The data set covers 11 crystals that contain magnesium. For each of them the mean nearest-neighbour distance, minimum direct gap, density and elastic constant C11 were calculated in VASP 6.6.1 with PBEsol, and the results are listed in the table.

| crystal | structure | mean nearest-neighbour distance (Å) | minimum direct gap (eV) | density (g/cm³) | C11 (GPa) |
|---|---|---|---|---|---|
| MgZnAl4O8 | F-43m | 1.9227 | 4.421 | 4.067 | 280 |
| MgIn2GeN4 | I-4 | 1.9738 | 0.866 | 5.885 | 195 |
| Mg6SbPN2 | P4/mmm | 2.2820 | 1.231 | 3.540 | 172 |
| MgZn2BeS4 | R3m | 2.2495 | 2.649 | 3.240 | 121 |
| KYMgN2 | P-4m2 | 2.3989 | 1.531 | 2.820 | 102 |
| MgTe | rock salt | 2.9534 | 2.248 | 4.896 | 100 |
| CaMg2BiAs | P3m1 | 2.8160 | 0.554 | 4.740 | 84 |
| MgPb3Te2Se2 | R3m | 3.0042 | 0.524 | 7.612 | 80 |
| Mg3Zn2CdSe6 | P3m1 | 2.5111 | 1.218 | 4.336 | 78 |
| Mg3HgTe2S2 | P3m1 | 2.5646 | 0.503 | 4.399 | 66 |
| LiMg2AlSe4 | I-42m | 2.4598 | 2.741 | 3.361 | 57 |

The mean nearest-neighbour distances and elastic constants C11 in the table broadly move in opposite directions, so that a crystal with a larger mean nearest-neighbour distance usually has a lower elastic constant C11. An example that runs the other way is MgTe, whose mean nearest-neighbour distance of 2.9534 Å is larger than the 2.4598 Å of LiMg2AlSe4, while its elastic constant C11, 100 GPa, is higher than the 57 GPa found for LiMg2AlSe4.